## Computed minimum direct gap and mean nearest-neighbour distance of selected crystals of three elements

This table collects calculated minimum direct gap and mean nearest-neighbour distance for 11 crystals of three elements. The calculations were carried out in the unnamed plane-wave code with PBE+SOC. It should be said that the mean atomic mass is taken from the formula and is not an output of the calculations.

| crystal | structure | minimum direct gap (eV) | mean nearest-neighbour distance (Å) | mean atomic mass (u) |
|---|---|---|---|---|
| HfSi2O6 | C2 | 5.27 | 1.67 | 37 |
| AlGaO3 | R32 | 3.90 | 1.91 | 29 |
| Ca2SeS | P-6m2 | 2.80 | 2.84 | 48 |
| TiPtSi | half-Heusler | 1.60 | 2.55 | 90 |
| CsSnF3 | cubic perovskite | 1.44 | 2.60 | 62 |
| TiNiSi | half-Heusler | 1.31 | 2.42 | 45 |
| CsNaTe | P4/nmm | 1.22 | 3.24 | 94 |
| TiSiC2 | P6_3mc | 1.02 | 1.93 | 25 |
| ZrSiC2 | P6_3mc | 0.68 | 1.96 | 36 |
| CsSnCl3 | cubic perovskite | 0.67 | 3.05 | 72 |
| Cd2SeS | P3m1 | 0.58 | 2.60 | 84 |

On the whole, crystals with a higher mean atomic mass also have a larger mean nearest-neighbour distance, although the pattern is not perfect. TiPtSi goes against this. Its mean atomic mass is higher than that of Ca2SeS (90 u against 48 u), yet its mean nearest-neighbour distance is smaller (2.55 Å against 2.84 Å). Another case that does not fit is HfSi2O6 against TiSiC2. Although HfSi2O6 has the higher mean atomic mass, at 37 u rather than 25 u, its mean nearest-neighbour distance of 1.67 Å is smaller than the 1.93 Å calculated for TiSiC2.